Below are the distance to the site's neighbours, change in volume per atom and substitution energy of 6 point defects in crystals that contain tin. All values come from calculations with PBEsol in Quantum ESPRESSO.

| crystal | crystal structure | defect | mean distance to neighbours (Å) | change in volume (%) | substitution energy (eV) |
|---|---|---|---|---|---|
| TiSnS4 | I-4 | Ga-doped, cell of 30 atoms | 2.2786 | -1.6 | 2.61 |
| SiGe4Sn3 | P-43m | Ga-doped, cell of 32 atoms | 2.4848 | 0.4 | -0.24 |
| Si3SnO8 | Pmmm | Ag-doped, cell of 36 atoms | 2.0094 | 3.6 | 10.31 |
| WSnO5 | C2 | Al-doped, cell of 28 atoms | 1.9338 | -2.7 | -1.56 |
| Ge3Sn3N8 | P-6 | C-doped, cell of 28 atoms | 2.0852 | 1.2 | 2.82 |
| ZrNiSn | I-4m2 | Al-doped, −1% biaxial strain in the (001) plane, cell of 24 atoms | 2.5757 | -0.2 | 1.06 |

On the whole, the change in volume per atom and the substitution energy rise together: where the change in volume per atom is larger, the substitution energy is mostly higher too. Compare Ga-doped SiGe4Sn3 with Ga-doped TiSnS4: the change in volume per atom is larger for Ga-doped SiGe4Sn3 (0.4 %) than for Ga-doped TiSnS4 (-1.6 %), while the substitution energy of Ga-doped SiGe4Sn3 (-0.24 eV) is lower than that of Ga-doped TiSnS4 (2.61 eV). This is an exception to the tendency. The substitution energy ranges from -1.56 eV for Al-doped WSnO5 to 10.31 eV for Ag-doped Si3SnO8. Each defect is neutral, and its energy is counted for atoms exchanged with the pure elements.